Crystals of two elements: shear modulus and volume per atom

The table below lists the shear modulus and volume per atom of 11 crystals of two elements, all calculated with PBE in the unnamed code.

```
crystal	structure	shear modulus (GPa)	volume per atom (Å³)
BaSr3	Fm-3m	5.93	56.27
SiGe	R-3m	54.98	22.00
Si3Sn2	Imm2	37.27	26.16
TaP	I4_1md	125.12	15.88
ZrRu	CsCl type	79.79	17.48
ZnO	P6_3mc	41.28	12.32
HfZn2	cubic Laves	57.99	16.54
HgTe	P3_221	7.52	33.75
FeSi	P2_13	139.54	11.00
Mg3Sn	Cmmm	20.13	23.28
Li7Sn2	Cmmm	24.29	17.75
```

- The volume per atom and the shear modulus mostly move in opposite directions here.
- ZrRu and ZnO go against this. Although ZrRu has the larger volume per atom of the two, 17.48 Å³ against 12.32 Å³, its shear modulus is higher, 79.79 GPa against 41.28 GPa.
- The shear modulus spans from 5.93 GPa for BaSr3 to 139.54 GPa for FeSi.
- With volumes per atom of 17.48 Å³ and 17.75 Å³, ZrRu and Li7Sn2 are nearly alike in this respect, yet the shear modulus of ZrRu is 79.79 GPa and that of Li7Sn2 is 24.29 GPa.